Calculated band gaps of crystals that contain oxygen

The band gaps given here for 10 crystals that contain oxygen were calculated, with LDA as the method and GPAW as the code. We did not relax the structures with the same method: that step was done with PBE+D3(BJ). Unlike the other columns, the mean atomic mass is simply worked out from the formula.

```
crystal,structure,mean atomic mass (u),band gap (eV)
TaNbH2O6,R3,37,2.6
MgPbO2,P4mm,66,1.6
KYTaBiO6,P4mm,61,1.4
CrTeO6,Pm,34,0.8
Bi2Te2O,P4/nmm,138,0.4
TiAlO3,P3m1,25,0.0
HgO,zinc blende,108,0.0
AgAuBr2O8,R3m,49,0.0
TiAl2PbO6,P-3m1,41,0.0
AlAgSeO,R3m,57,0.0
```

Sorting by the band gap does not put the mean atomic mass in any recognisable order here.